**Calculated maximum gap near the Fermi level and defect formation energy of silicon vacancies**

The table below lists the maximum gap near the Fermi level and defect formation energy of 7 silicon vacancies, calculated with PBE in GPAW.

\begin{tabular}{lrrrr}
\hline
crystal & crystal structure & defect & max. gap near the Fermi level (eV) & defect formation energy (eV) \\
\hline
Si5Ge3 & P3m1 & Si vacancy (site 4 of 5), cell of 31 atoms & 0.2 & 2.42 \\
SiC & P6\_3mc & Si vacancy (site 1 of 2), −1.5\% biaxial strain in the (0001) plane, cell of 31 atoms & 0.7 & 6.86 \\
Si3N4 & P31c & Si vacancy (site 1 of 2), cell of 27 atoms & 2.8 & 7.14 \\
Ge2SiN4 & R3m & Si vacancy (6-fold site), cell of 27 atoms & 1.0 & 9.35 \\
Si3Ge3N8 & C2 & Si vacancy (site 1 of 2), cell of 27 atoms & 1.9 & 9.79 \\
Si2GeSnO8 & Cmmm & Si vacancy, cell of 23 atoms & 2.3 & 12.82 \\
TaInSi2O8 & I-4m2 & Si vacancy (site 2 of 2), cell of 35 atoms & 3.1 & 13.79 \\
\hline
\end{tabular}

The defect formation energy and the maximum gap near the Fermi level tend to rise together: where the defect formation energy is higher, the maximum gap near the Fermi level is mostly larger too. One counterexample is the Si vacancy in Si3Ge3N8, whose defect formation energy of 9.79 eV is higher than that of the Si vacancy in Si3N4 (7.14 eV). Its maximum gap near the Fermi level of 1.9 eV is nevertheless smaller than the 2.8 eV found for the Si vacancy in Si3N4. With 13.79 eV, the defect formation energy of the Si vacancy in TaInSi2O8 is the highest in the table. That of the Si vacancy in Si5Ge3, 2.42 eV, is the lowest. All defects are treated as neutral, with energies given for atoms exchanged with the pure elements.